Here the maximum atomic spin moment, density of states near the Fermi level, surface energy and mean nearest-neighbour distance of 8 films with (110) faces that contain platinum are shown. Each value was calculated in VASP 6.6.1, with PBEsol as the method.

\begin{tabular}{lrrrrrr}
\hline
crystal & crystal structure & film & max. spin moment of an atom (μB) & DOS within 0.2 eV of the Fermi level (states/eV per atom) & surface energy (J/m²) & mean nearest-neighbour distance (Å) \\
\hline
CePt(110) & Cmcm & 7.2 Å & 0.94 & 4.04 & 1.43 & 2.819 \\
Ni2Pt(110) & I4/mmm & 3.7 Å & 0.77 & 1.67 & 2.43 & 2.386 \\
CoNi2Pt3(110) & P4/mmm & 3.8 Å & 2.03 & 1.47 & 2.46 & 2.496 \\
Co2CuPt(110) & Pmmm & 8.4 Å & 1.81 & 1.15 & 1.98 & 2.449 \\
FeCoPt2(110) & Pmmm & 6.5 Å & 3.04 & 1.02 & 2.05 & 2.580 \\
FeCoNiPt(110) & Pmm2 & 6.3 Å & 2.91 & 0.98 & 2.11 & 2.474 \\
Fe2NiPt(110) & Pmmm & 6.3 Å & 2.85 & 0.86 & 2.22 & 2.480 \\
MnPtSb(110) & half-Heusler & 10.9 Å & 3.91 & 0.37 & 1.24 & 2.606 \\
\hline
\end{tabular}

When the crystals are compared in pairs, the one with the higher density of states near the Fermi level usually has the smaller maximum atomic spin moment. An exception to this tendency is formed by FeCoPt2(110) and Fe2NiPt(110). The density of states near the Fermi level of FeCoPt2(110) is higher (1.02 states/eV per atom against 0.86 states/eV per atom), yet its maximum atomic spin moment (3.04 μB) is larger than that of Fe2NiPt(110) (2.85 μB).